Minimum direct gap and surface energy for a set of films with (001) faces

Each row gives one of 8 films with (001) faces. The columns hold the minimum direct gap and surface energy, as calculated with LDA in CP2K.

```
crystal      crystal structure    film  minimum direct gap (eV)  surface energy (J/m²)
SnO2(001)                 Pbcn  10.5 Å                      0.6                  1.838
MgF2(001)               rutile   7.7 Å                      5.8                  1.370
ZrTiO4(001)               P2/c   7.7 Å                      2.4                  1.292
MgO(001)             rock salt   6.2 Å                      3.8                  1.202
CaMoO4(001)             I4_1/a   5.5 Å                      3.6                  0.696
CdAs(001)                 Pbca   8.0 Å                      0.8                  0.537
PbS(001)             rock salt  17.5 Å                      0.8                  0.326
NaMgSb(001)             P4/nmm   7.6 Å                      1.3                  0.304
```

The highest surface energy here is 1.838 J/m², for SnO2(001). The lowest is 0.304 J/m², for NaMgSb(001). In this set, the surface energy does not follow the minimum direct gap in any clear way. Averaged over the 4 crystals that contain oxygen, the surface energy is 1.257 J/m². Averaged over all others, it is 0.634 J/m².